**Calculated volume per atom and density of crystals of space group P-6m2**

Below are 11 crystals of space group P-6m2. Their volume per atom and density come from calculations with PBE in Quantum ESPRESSO. Unlike the other columns, the mean atomic mass is not calculated. It is taken from the formula.

| crystal | volume per atom (Å³) | mean atomic mass (u) | density (g/cm³) |
|---|---|---|---|
| Li6CO | 9.8 | 8.7 | 1.482 |
| TiNbVN3 | 9.8 | 39.0 | 6.593 |
| TaMnN2 | 10.0 | 66.0 | 10.991 |
| W2Mo5N7 | 10.2 | 67.5 | 10.970 |
| TiNb2N3 | 10.6 | 45.9 | 7.218 |
| Zr3RuN4 | 11.6 | 53.8 | 7.685 |
| NbCo6Mo | 11.7 | 67.8 | 9.608 |
| ScNi6AsP3 | 12.6 | 51.4 | 6.783 |
| Fe2CoPd | 12.7 | 69.3 | 9.038 |
| Cd2Ni6HgPb3 | 18.3 | 116.6 | 10.554 |
| Ti2SiPb | 20.0 | 82.8 | 6.868 |

The 5 crystals that contain nitrogen have a mean volume per atom of 10.4 Å³. For the rest, the mean is 14.2 Å³. Crystals with a larger volume per atom mostly have a higher mean atomic mass as well. This is a trend, not a strict rule. ScNi6AsP3 does not fit the trend when compared with W2Mo5N7. It has the larger volume per atom of the two (12.6 Å³ and 10.2 Å³). However, its mean atomic mass is lower (51.4 u and 67.5 u).